Mean nearest-neighbour distance and work function of films with (11-20) faces

Listed here are 12 films with (11-20) faces together with their mean nearest-neighbour distance and work function, each obtained from a PBE calculation in VASP.

\begin{tabular}{lrrrr}
\hline
crystal & crystal structure & film & mean nearest-neighbour distance (Å) & work function (eV) \\
\hline
Ni4As2ICl(11-20) & – & 8 Å, Cl at the surface & 2.339 & 5.23 \\
Ir(11-20) & hcp & 6.9 Å & 2.618 & 4.93 \\
Ag2Au5Pd3(11-20) & – & 7 Å, Ag at the surface & 2.835 & 4.79 \\
MoP(11-20) & WC type & 6.5 Å & 2.412 & 4.55 \\
VWCN(11-20) & R3m & 9.1 Å & 1.988 & 4.45 \\
Si4SnC(11-20) & – & 7 Å, Sn at the surface & 2.158 & 4.28 \\
Mn2BiSb(11-20) & P-6m2 & 6.3 Å & 2.761 & 4.22 \\
YZn4Au(11-20) & P6/mmm & 4.4 Å & 2.706 & 4.14 \\
CdHg(11-20) & R-3m & 3.5 Å & 3.073 & 3.83 \\
TiNbN2(11-20) & P3m1 & 6.4 Å & 1.939 & 3.42 \\
Hf4C3N(11-20) & R-3m & 6.6 Å & 2.139 & 3.24 \\
Na6SiTe(11-20) & P-6m2 & 13.3 Å & 3.008 & 2.80 \\
\hline
\end{tabular}

In this table, the work function and the mean nearest-neighbour distance show no clear relation to each other.